Table of density and elastic constant C33: crystals that contain nitrogen

This table holds calculated density and elastic constant C33 for 8 crystals that contain nitrogen. The method is MACE-MPA-0, and the program is MACE.

```
crystal,structure,density (g/cm³),C33 (GPa)
TaW2MoN4,P-3m1,14.199,793
Zr2TaNbN4,P-6m2,9.340,538
Zr2HfTiN4,P4mm,8.356,489
Sc3AlGaN5,R3m,4.763,445
Al3Ga2BN6,P3m1,4.261,418
YGaInN3,P3m1,6.984,271
Ti3Si3N8,P-6,3.332,267
MgSi2GeN4,I-4,3.710,173
```

Of all entries, TaW2MoN4 has the highest elastic constant C33 (793 GPa) and MgSi2GeN4 the lowest (173 GPa). The density is mostly higher where the elastic constant C33 is higher. Sc3AlGaN5 and YGaInN3 break the pattern. The elastic constant C33 of Sc3AlGaN5 is higher (445 GPa against 271 GPa), but its density is lower (4.763 g/cm³ against 6.984 g/cm³).